We calculated the change in volume per atom and gap between filled and empty levels of 7 selenium-doped crystals with rVV10, using the unnamed plane-wave code. The results are shown in the table below.

```
crystal,crystal structure,defect,change in volume (%),gap between filled and empty levels (eV)
Mo4Te5S3,Cm,"Se-doped, cell of 24 atoms",0.8,0.5
Sb2Te3,R-3m,"Se-doped, cell of 35 atoms",-0.7,0.0
C,R-3m,"Se-doped, cell of 52 atoms",7.7,0.1
SiS2,CdI2 type,"Se-doped, cell of 54 atoms",0.6,1.2
HfS2,CdI2 type,"Se-doped, cell of 27 atoms",0.9,1.0
TlI,Cmcm,"Se-doped, cell of 24 atoms",-2.3,0.0
SnS2,CdI2 type,"Se-doped, cell of 27 atoms",-0.8,1.1
```

Of all the crystals in the table, Se-doped C has the largest change in volume per atom, at 7.7 %, and Se-doped TlI has the smallest change in volume per atom, at -2.3 %. In this table, the gap between filled and empty levels and the change in volume per atom do not seem to be related in any clear way.